# Elastic constant C33, longitudinal speed of sound and maximum zone-centre phonon frequency without LO shift of crystals of space group P4/mmm

The table lists the elastic constant C33, longitudinal speed of sound and maximum zone-centre phonon frequency without LO shift of 10 crystals of space group P4/mmm, calculated with SevenNet-l3i5 in SevenNet.

| crystal | C33 (GPa) | longitudinal speed of sound (km/s) | max. phonon at Γ, no LO shift (cm⁻¹) |
|---|---|---|---|
| Sr2NbAlO6 | 231.7 | 7.485 | 733.12 |
| TaVC2 | 691.0 | 7.140 | 674.42 |
| KCeRu2O6 | 320.6 | 6.415 | 759.20 |
| Ba2TiRuO6 | 259.0 | 6.388 | 586.54 |
| KLaHf2O6 | 341.7 | 6.160 | 749.19 |
| Ba2CeNbO6 | 229.7 | 5.719 | 587.12 |
| Ba2GePbO6 | 205.9 | 5.303 | 607.52 |
| TiTaRu2 | 300.9 | 5.248 | 208.39 |
| LiInO | 295.2 | 5.212 | 394.72 |
| MnZn2Cu | 135.7 | 4.372 | 239.93 |

Range of the maximum zone-centre phonon frequency without LO shift: from 208.39 cm⁻¹ for TiTaRu2 to 759.20 cm⁻¹ for KCeRu2O6. Crystals with a higher longitudinal speed of sound mostly have a higher maximum zone-centre phonon frequency without LO shift as well.

Counterexample: Sr2NbAlO6 and KCeRu2O6. Longitudinal speed of sound: 7.485 km/s and 6.415 km/s. Maximum zone-centre phonon frequency without LO shift: 733.12 cm⁻¹ and 759.20 cm⁻¹. So Sr2NbAlO6 has the higher longitudinal speed of sound and yet the lower maximum zone-centre phonon frequency without LO shift. The longitudinal speed of sound of Ba2GePbO6, 5.303 km/s, is close to that of TiTaRu2, 5.248 km/s. Their maximum zone-centre phonon frequencies without LO shift, 607.52 cm⁻¹ and 208.39 cm⁻¹, are not.

These calculations do not show whether all of these crystals can be made. Some of them exist only on paper.